**Calculated formation energy, density and shear modulus for crystals that contain molybdenum**

This table covers 7 crystals that contain molybdenum. Its columns give the formation energy, density and shear modulus. The numbers come from PBEsol calculations run in the unnamed code.

```
crystal,formation energy (eV/atom),density (g/cm³),shear modulus (GPa)
HfNi2MoSi8 (P2/m),-0.315,5.8,74.40
Ti3Mo3Si4 (Amm2),-0.668,6.3,117.88
Al2RuMo5 (P-4m2),-0.223,9.0,124.96
Nb3Mo (Cmcm),-0.060,9.2,41.34
Nb4WMo5 (P4/mmm),-0.113,10.6,103.04
HfVMo2 (P2/m),0.045,11.0,57.03
PtIrMo6 (Pm-3),-0.103,13.2,99.95
```

The shear modulus is highest for Al2RuMo5. Its value is 124.96 GPa. The shear modulus is lowest for Nb3Mo. Its value is 41.34 GPa. The shear modulus and the formation energy tend to move in opposite directions. Where the shear modulus is higher, the formation energy is usually lower. A few crystals may not follow this. Not every crystal follows this trend. Compare Nb4WMo5 with HfNi2MoSi8. Nb4WMo5 has the higher shear modulus of the two, 103.04 GPa against 74.40 GPa. Yet its formation energy is higher, -0.113 eV/atom against -0.315 eV/atom.